The following table covers 8 crystals that contain oxygen and gives their minimum direct gap and density as calculated with PBE+U+D3(BJ)-ATM in the unnamed code.

| crystal | minimum direct gap (eV) | density (g/cm³) |
|---|---|---|
| V2O5 (Pmmn) | 2.613 | 3.29 |
| BaSc2TiO6 (R32) | 2.387 | 4.67 |
| ZrTiO4 (Pnc2) | 3.331 | 4.91 |
| BaSc2ZrO6 (R32) | 3.112 | 5.21 |
| ScGaCu2O4 (P-3m1) | 2.188 | 5.27 |
| BaSc2SnO6 (R32) | 1.337 | 5.43 |
| BaSc2HfO6 (R32) | 2.867 | 6.32 |
| ZrHfO4 (Pnc2) | 4.466 | 7.42 |

ZrHfO4 tops the table in minimum direct gap with 4.466 eV. BaSc2SnO6 sits at the bottom with 1.337 eV. We see no clear trend linking the density to the minimum direct gap in these data. Along BaSc2TiO6 2.387 eV, BaSc2ZrO6 3.112 eV, BaSc2HfO6 2.867 eV, where only one element moves down its group, the minimum direct gap neither rises nor falls all the way.